### Calculated maximum zone-centre phonon frequency without LO shift, elastic constant C44, elastic constant C12 and Young's modulus of crystals of space group R3m that contain sulfur

The following table gives the maximum zone-centre phonon frequency without LO shift, elastic constant C44, elastic constant C12 and Young's modulus of 12 crystals of space group R3m that contain sulfur, as calculated in UPET 0.3.1 with PET-MAD-S 1.6.

| crystal | max. phonon at Γ, no LO shift (cm⁻¹) | C44 (GPa) | C12 (GPa) | Young's modulus (GPa) |
|---|---|---|---|---|
| Pb5Te2Se2S | 204.98 | 36.7 | 25 | 58 |
| Hg5Te2Se2S | 245.75 | 10.8 | 32 | 35 |
| Cd5Te2Se2S | 270.21 | 13.4 | 33 | 41 |
| CuPb4Se4S4 | 289.54 | 13.8 | 30 | 40 |
| Cd3Hg2SeS4 | 291.04 | 11.9 | 50 | 38 |
| Zn5Te4S | 304.19 | 23.0 | 33 | 66 |
| Zn5Te2Se2S | 308.33 | 25.0 | 37 | 72 |
| CdCu4S5 | 329.85 | 14.9 | 68 | 52 |
| Mg2Cd2HgS5 | 377.66 | 14.7 | 47 | 45 |
| NbRe3Te4S4 | 387.47 | 20.4 | 55 | 68 |
| Mg4CdS5 | 409.65 | 17.1 | 49 | 52 |
| NaAlSeS | 606.98 | 4.9 | 26 | 29 |

The Young's modulus ranges from 29 GPa for NaAlSeS to 72 GPa for Zn5Te2Se2S. The elastic constant C44 and the Young's modulus mostly move in the same direction. A crystal with a higher elastic constant C44 usually also has a higher Young's modulus. Compare Pb5Te2Se2S and NbRe3Te4S4: the elastic constant C44 is higher for Pb5Te2Se2S (36.7 GPa as opposed to 20.4 GPa), yet the Young's modulus of Pb5Te2Se2S is lower, at 58 GPa against 68 GPa. Splitting the table by whether the crystals contain tellurium gives 6 crystals with a mean Young's modulus of 57 GPa, and a mean of 43 GPa for the rest.